This table gives net spin moment per atom and work function for 9 films with (100) faces, all values calculated with LDA in CP2K. All structures are those obtained by prior relaxation with PBEsol.

| crystal | crystal structure | film | net moment per atom (μB) | work function (eV) |
|---|---|---|---|---|
| CaMn2Ge2(100) | I4/mmm | 7.9 Å | 1.0 | 3.9 |
| CaCo2P2(100) | I4/mmm | 5.7 Å | 0.0 | 4.2 |
| MgMnGe(100) | – | 8 Å, Mg at the surface | 0.8 | 4.3 |
| Mn2CuSn(100) | Ama2 | 8.6 Å | 1.5 | 4.5 |
| MgMn2GaGe2(100) | – | 8 Å, Ga at the surface | 0.9 | 4.6 |
| MnFeGe2(100) | P2_1 | 4.6 Å | 1.2 | 4.7 |
| MnP(100) | Pnma | 7.7 Å | 1.0 | 4.9 |
| VO2(100) | rutile | 9.1 Å | 0.3 | 6.1 |
| CrO2(100) | P4_2/mnm | 6.6 Å | 0.7 | 6.3 |

Of the crystals listed, Mn2CuSn(100) has the largest net spin moment per atom (1.5 μB) and CaCo2P2(100) the smallest net spin moment per atom (0.0 μB). The net spin moment per atom of these crystals shows no clear dependence on their work function. For the 6 crystals that contain manganese, the mean net spin moment per atom is 1.1 μB, against 0.3 μB for the others.